**Density of states near the Fermi level and volume per atom of crystals that contain oxygen**

The table lists the density of states near the Fermi level and volume per atom of 13 crystals that contain oxygen, calculated with rSCAN in VASP 6.6.1.

| crystal | DOS within 0.2 eV of the Fermi level (states/eV per atom) | volume per atom (Å³) |
|---|---|---|
| NaCdO2 (P4/mmm) | 0.95 | 12.07 |
| TiO (rock salt) | 0.62 | 9.66 |
| IrO2 (rutile) | 0.49 | 10.71 |
| In2O (Pn-3m) | 0.42 | 21.25 |
| Zr3O (R-3c) | 0.38 | 17.94 |
| TaO2 (P4_2/mnm) | 0.37 | 11.74 |
| NbPbO3 (cubic perovskite) | 0.37 | 13.33 |
| Sr2NbSnO6 (P4/mmm) | 0.35 | 13.49 |
| Sr2FeNiO6 (P4/mmm) | 0.32 | 11.01 |
| NbSnPb2O6 (P4mm) | 0.26 | 14.26 |
| BaSrRu2O6 (Imm2) | 0.24 | 12.55 |
| LiInO (P4/mmm) | 0.12 | 13.27 |
| PbSbNO2 (P4/mmm) | 0.09 | 13.22 |

The volume per atom shows no systematic dependence on the density of states near the Fermi level among these crystals. NaCdO2 has the highest density of states near the Fermi level in the table (0.95 states/eV per atom), and PbSbNO2 the lowest density of states near the Fermi level (0.09 states/eV per atom).